We take 13 crystals of three elements and compare their effective hole masses, calculated with r2SCAN using GPAW 26.7.0. The crystal structures were relaxed beforehand with PBEsol, a different method from the one used here. The mean atomic mass column comes from the formula alone, not from the calculations.

\begin{tabular}{lrrr}
\hline
crystal & structure & hole mass (mₑ) & mean atomic mass (u) \\
\hline
GeC3O8 & C2 & 2.095 & 19.72 \\
B12SbP & R3m & 0.622 & 20.18 \\
TiSiC2 & P6\_3mc & 0.656 & 24.99 \\
GaAl3N4 & P-43m & 0.640 & 25.84 \\
Al5InP6 & P3m1 & 0.403 & 36.30 \\
GaAlP2 & R3m & 0.285 & 39.66 \\
TiSnO3 & P4mm & 0.483 & 42.91 \\
AlIn2N3 & R3 & 0.398 & 49.77 \\
SnTeO4 & Cmmm & 0.630 & 51.72 \\
GeSnS2 & Pm & 0.222 & 63.86 \\
LiAlTe2 & I-42d & 0.453 & 72.28 \\
GaAgSe2 & I-42d & 0.223 & 83.88 \\
In2HgTe4 & I-4 & 0.182 & 134.38 \\
\hline
\end{tabular}

On the whole, the crystals with a larger effective hole mass are the ones with a lower mean atomic mass. SnTeO4 breaks this: its effective hole mass is larger than that of Al5InP6, 0.630 mₑ against 0.403 mₑ, yet its mean atomic mass is higher, 51.72 u against 36.30 u. The 3 crystals that contain oxygen have a mean effective hole mass of 1.069 mₑ. For the others it is 0.408 mₑ. The largest effective hole mass belongs to GeC3O8, at 2.095 mₑ, and the smallest effective hole mass to In2HgTe4, at 0.182 mₑ.